The table below gathers 14 crystals of four elements and gives their mean nearest-neighbour distance and maximum zone-centre phonon frequency without LO shift, all calculated with r2SCAN in the unnamed code.

```
crystal	structure	mean nearest-neighbour distance (Å)	max. phonon at Γ, no LO shift (cm⁻¹)
InAuPtSn	P3m1	2.74	179.7
Cd3TeSeS	P3m1	2.65	283.5
MgCdHg3Se5	Imm2	2.64	288.3
Al5CuRuW	P4/mmm	2.62	395.0
Zn3HgTe2Se2	P3m1	2.55	219.7
CdAg2GeSe4	I-42m	2.49	266.8
Ba2ZrSnO6	Fm-3m	2.25	776.2
Ba2TiTaO6	Fm-3m	2.19	733.2
LaScIn2O6	P-6m2	2.17	605.8
YGaIn2O6	P-6m2	2.08	689.5
Al2In3SbN4	Cm	2.07	665.1
BaZrAl2O6	R32	2.00	761.6
GaInAs2N4	P3m1	1.99	634.4
Mg2SiGeO6	C2/m	1.87	792.5
```

The mean nearest-neighbour distance spans a range from 1.87 Å for Mg2SiGeO6 up to 2.74 Å for InAuPtSn. The mean nearest-neighbour distance and the maximum zone-centre phonon frequency without LO shift tend to pull in opposite directions: where the mean nearest-neighbour distance is larger, the maximum zone-centre phonon frequency without LO shift is usually lower. The trend does not always hold. Ba2ZrSnO6 has a larger mean nearest-neighbour distance than GaInAs2N4 (2.25 Å against 1.99 Å), yet its maximum zone-centre phonon frequency without LO shift is higher: 776.2 cm⁻¹ compared with 634.4 cm⁻¹.